**Crystals that contain tungsten: longitudinal speed of sound, shear modulus and mean nearest-neighbour distance**

Here we collect 15 crystals that contain tungsten. For each one the table gives the longitudinal speed of sound, shear modulus and mean nearest-neighbour distance, calculated with EAM using LAMMPS.

<table>
<tr><th>crystal</th><th>longitudinal speed of sound (km/s)</th><th>shear modulus (GPa)</th><th>mean nearest-neighbour distance (Å)</th></tr>
<tr><td>AlW7 (P2/m)</td><td>4.9</td><td>123.2</td><td>2.722</td></tr>
<tr><td>TaW2Mo (P4/mmm)</td><td>5.1</td><td>122.8</td><td>2.766</td></tr>
<tr><td>TaW (CsCl type)</td><td>4.6</td><td>103.2</td><td>2.793</td></tr>
<tr><td>TiTaW2 (P4/mmm)</td><td>4.9</td><td>100.8</td><td>2.788</td></tr>
<tr><td>Ta6W (Fmmm)</td><td>4.2</td><td>76.0</td><td>2.815</td></tr>
<tr><td>Ta8W (I4/mmm)</td><td>4.2</td><td>73.7</td><td>2.831</td></tr>
<tr><td>WMo3 (P2/m)</td><td>6.1</td><td>132.6</td><td>2.729</td></tr>
<tr><td>Ti2W5 (Fmmm)</td><td>5.0</td><td>106.2</td><td>2.729</td></tr>
<tr><td>ZrTiW12 (Cmmm)</td><td>5.0</td><td>126.5</td><td>2.731</td></tr>
<tr><td>Ta5Pt2W (P-4m2)</td><td>4.1</td><td>64.0</td><td>2.675</td></tr>
<tr><td>Ta3W4 (R3)</td><td>4.7</td><td>111.4</td><td>2.748</td></tr>
<tr><td>TaW12Mo (P-1)</td><td>5.2</td><td>147.8</td><td>2.734</td></tr>
<tr><td>ZrW (Cmmm)</td><td>4.4</td><td>53.9</td><td>2.884</td></tr>
<tr><td>TaW2Mo (C2/m)</td><td>5.1</td><td>122.6</td><td>2.761</td></tr>
<tr><td>WMo (Cmme)</td><td>5.7</td><td>140.8</td><td>2.736</td></tr>
</table>

Among these crystals, WMo3 has the highest longitudinal speed of sound (6.1 km/s) and Ta5Pt2W the lowest (4.1 km/s). Crystals with a higher longitudinal speed of sound tend to have a higher shear modulus as well, though not in every case. The tendency does not hold for TaW2Mo (P4/mmm) and ZrTiW12. The longitudinal speed of sound of TaW2Mo (P4/mmm) is 5.1 km/s and that of ZrTiW12 is 5.0 km/s, but the shear modulus of TaW2Mo (P4/mmm) (122.8 GPa) is lower than that of ZrTiW12 (126.5 GPa). A further counterexample: WMo3 has a higher longitudinal speed of sound than TaW12Mo (6.1 km/s and 5.2 km/s), yet the shear modulus of WMo3 is lower, at 132.6 GPa against 147.8 GPa for TaW12Mo. The 5 crystals that contain molybdenum have a mean longitudinal speed of sound of 5.4 km/s. For the others the mean is 4.6 km/s.